# Elastic constant C13, transverse speed of sound and longitudinal speed of sound for crystals of space group P4/mmm

For this exercise, 14 crystals of space group P4/mmm were calculated with PBEsol in the unnamed plane-wave code, and the table gives their elastic constant C13, transverse speed of sound and longitudinal speed of sound.

| crystal | C13 (GPa) | transverse speed of sound (km/s) | longitudinal speed of sound (km/s) |
|---|---|---|---|
| In2Ni | 68.10 | 2.24 | 4.23 |
| Sr6SiGeO2 | 22.88 | 3.04 | 4.91 |
| Ti2Ru3W | 199.41 | 3.17 | 6.06 |
| Al6Cu3PtRu2 | 144.51 | 3.02 | 5.79 |
| Ti2NiW | 126.79 | 2.53 | 5.24 |
| Ti5Ru3 | 115.51 | 3.55 | 6.45 |
| Ba2ZrHfO6 | 82.62 | 3.73 | 6.41 |
| TaCo2Rh | 198.45 | 3.40 | 6.03 |
| Ca3ZnO4 | 71.16 | 4.33 | 7.39 |
| Al6Ni3PtRu2 | 149.46 | 3.32 | 6.20 |
| SrFeO2 | 65.20 | 3.72 | 6.21 |
| Al5Co4Pt | 150.90 | 3.74 | 6.59 |
| Al4CuIr5 | 177.82 | 3.01 | 5.45 |
| CaCuO2 | 33.93 | 3.81 | 6.85 |

In this table, the elastic constant C13 and the transverse speed of sound show no clear relation. Looking down the elastic constant C13 column, the largest value belongs to Ti2Ru3W (199.41 GPa) and the smallest to Sr6SiGeO2 (22.88 GPa). If we separate the 5 crystals that contain oxygen from the rest, the mean elastic constant C13 is 55.16 GPa for the first group and 147.88 GPa for the second.